### Computed mean nearest-neighbour distance and density for crystals of space group R3m that contain antimony

This table holds mean nearest-neighbour distance and density for 8 crystals of space group R3m that contain antimony. The calculations used PET-OMAD-S as implemented in UPET. Unlike the other columns, the mean atomic mass follows directly from the formula.

```
crystal     mean nearest-neighbour distance (Å)  density (g/cm³)  mean atomic mass (u)
In2SbAs                                  2.6869              5.6                   107
In2SbN                                   2.3421              6.4                    91
ZnSnSbAs                                 2.5812              5.7                    95
In2BiSb                                  2.8466              6.4                   140
In2SbP                                   2.6174              5.3                    96
Ga3In4Sb7                                2.7171              5.6                   109
Ga3B2Sb5                                 2.4311              5.8                    84
AlIn4Sb4As                               2.7184              5.4                   105
```

Of all crystals here, In2BiSb has the largest mean nearest-neighbour distance (2.8466 Å) and In2SbN the smallest mean nearest-neighbour distance (2.3421 Å). Crystals with a larger mean nearest-neighbour distance mostly have a higher mean atomic mass as well. Compare Ga3B2Sb5 and In2SbN. Ga3B2Sb5 has a larger mean nearest-neighbour distance (2.4311 Å, against 2.3421 Å for In2SbN), but a lower mean atomic mass (84 u, against 91 u).